Calculations with Stillinger-Weber in LAMMPS provide the transverse speed of sound and shear modulus of the 8 crystals that contain zinc gathered in the table below.

| crystal | transverse speed of sound (km/s) | shear modulus (GPa) |
|---|---|---|
| ZnCd3SeS3 (Amm2) | 2.82 | 39.4 |
| Zn4TeS3 (Cm) | 2.72 | 33.5 |
| Zn6Te2Se3S (C2) | 2.51 | 33.0 |
| ZnCdHg2S4 (P-42m) | 2.11 | 27.6 |
| ZnCd3Te2Se2 (Amm2) | 2.09 | 25.2 |
| Zn3Hg2SeS4 (Imm2) | 1.97 | 23.2 |
| ZnHg2TeS2 (Imm2) | 1.86 | 24.1 |
| ZnCd4HgTe6 (Pm) | 1.76 | 19.2 |

The shear modulus broadly follows the transverse speed of sound, so that crystals whose transverse speed of sound is higher tend to have a shear modulus that is higher too. Compare Zn3Hg2SeS4 and ZnHg2TeS2. Although the transverse speed of sound of Zn3Hg2SeS4 is higher (1.97 km/s against 1.86 km/s), its shear modulus (23.2 GPa) is lower than the 24.1 GPa of ZnHg2TeS2. Among the 4 crystals that contain mercury, the transverse speed of sound is 1.93 km/s on average, while the remaining crystals give a mean of 2.54 km/s.